For 8 crystals that contain magnesium, we calculated the density and volume per atom with PBE in VASP 6.6.1, and the results are listed in the table. The mean atomic mass in the table is not a calculated result. It follows directly from the chemical formula.

```json
[
  {"crystal": "Mg3SnO4 (Pm-3m)", "density (g/cm³)": 4.4, "volume per atom (Å³)": 12.0, "mean atomic mass (u)": 32.0},
  {"crystal": "La2MgWO6 (R-3)", "density (g/cm³)": 7.6, "volume per atom (Å³)": 12.7, "mean atomic mass (u)": 58.2},
  {"crystal": "Mg2Cd2AgAu (P-6m2)", "density (g/cm³)": 8.0, "volume per atom (Å³)": 20.1, "mean atomic mass (u)": 96.4},
  {"crystal": "Y2MgNiAg (Cmmm)", "density (g/cm³)": 5.4, "volume per atom (Å³)": 22.5, "mean atomic mass (u)": 73.7},
  {"crystal": "Mg4CdTeS4 (R3m)", "density (g/cm³)": 3.0, "volume per atom (Å³)": 25.7, "mean atomic mass (u)": 46.5},
  {"crystal": "Mg3CdSe4 (P-43m)", "density (g/cm³)": 3.8, "volume per atom (Å³)": 27.6, "mean atomic mass (u)": 62.7},
  {"crystal": "MgSnPb4Se5S (Pm)", "density (g/cm³)": 6.9, "volume per atom (Å³)": 27.9, "mean atomic mass (u)": 116.6},
  {"crystal": "MgSnPb4Se6 (P2/m)", "density (g/cm³)": 7.1, "volume per atom (Å³)": 28.2, "mean atomic mass (u)": 120.5}
]
```

The volume per atom runs from 12.0 Å³ for Mg3SnO4 up to 28.2 Å³ for MgSnPb4Se6. In most cases, going to a crystal with a higher mean atomic mass also brings a larger volume per atom. The tendency does not hold everywhere. Take Mg2Cd2AgAu and Mg4CdTeS4: Mg2Cd2AgAu has the higher mean atomic mass, 96.4 u against 46.5 u, but its volume per atom of 20.1 Å³ is smaller than the 25.7 Å³ of Mg4CdTeS4. It helps to group the crystals. Those that contain selenium, 3 in all, have a mean volume per atom of 27.9 Å³, while the others come to 18.6 Å³.